Crystals of space group Cmmm: Fermi velocity, net spin moment per atom and degree of spin polarisation near the Fermi level

This table contains 8 crystals of space group Cmmm. Their Fermi velocity, net spin moment per atom and degree of spin polarisation near the Fermi level were computed with LDA in FLEUR. Before the present calculations, all structures had been relaxed using PBE.

```
crystal  mean Fermi velocity (×10⁵ m/s)  net moment per atom (μB)  degree of spin polarisation (%)
Ni3Pd                               2.5                       0.5                               61
AlCoCu2                             2.7                       0.3                               46
CoAg                                2.8                       0.8                               77
Co2PtRh                             2.9                       1.1                               23
Co2NiPt                             3.0                       1.1                               68
Co2PdPt                             3.0                       1.1                               69
FeRu                                3.4                       1.5                                4
Fe2NiPt                             3.8                       1.6                               39
```

The Fermi velocity ranges from 2.5 ×10⁵ m/s for Ni3Pd to 3.8 ×10⁵ m/s for Fe2NiPt. A general tendency is observed for the net spin moment per atom and the Fermi velocity to rise together. The tendency is not followed by Ni3Pd and AlCoCu2. Although the net spin moment per atom of Ni3Pd is larger (0.5 μB against 0.3 μB), its Fermi velocity is lower than that of AlCoCu2 (2.5 ×10⁵ m/s against 2.7 ×10⁵ m/s).